## Elastic constant C33, lattice parameter a, elastic constant C13 and shear modulus for a set of crystals of space group P3m1 that contain sulfur

This table holds 8 crystals of space group P3m1 that contain sulfur. For each one it gives the elastic constant C33, lattice parameter a, elastic constant C13 and shear modulus, as calculated with SevenNet-0 in SevenNet 0.13.0.

```
crystal     C33 (GPa)   a (Å)  C13 (GPa)  shear modulus (GPa)
CdCu3S4           105  3.7893       58.5                   13
Zn2SeS            111  3.9484       39.8                   26
ZnCd2HgS4          91  4.1221       37.8                   16
MgZn5Se3S3        104  3.9784       37.6                   24
Cd2SeS             75  4.2972       34.2                   14
Cd3HgSe2S2         71  4.3112       33.2                   13
Hg2SeS             69  4.3368       32.8                   10
Hg3TeSeS           62  4.4497       31.3                    9
```

- The table shows a trend. When the elastic constant C13 is higher, the lattice parameter a is mostly smaller.
- MgZn5Se3S3 and ZnCd2HgS4 are a counterexample. With 37.8 GPa against 37.6 GPa, ZnCd2HgS4 has the higher elastic constant C13. But its lattice parameter a is larger: 4.1221 Å, against 3.9784 Å for MgZn5Se3S3.
- Hg3TeSeS has the largest lattice parameter a in the table, 4.4497 Å. CdCu3S4 has the smallest, 3.7893 Å.
- The lattice parameter a averages 4.3049 Å over the 4 crystals that contain mercury. Over the other crystals it averages 4.0033 Å.
- The series Zn2SeS 3.9484 Å, Cd2SeS 4.2972 Å, Hg2SeS 4.3368 Å replaces one element by heavier members of its group. The lattice parameter a rises each time.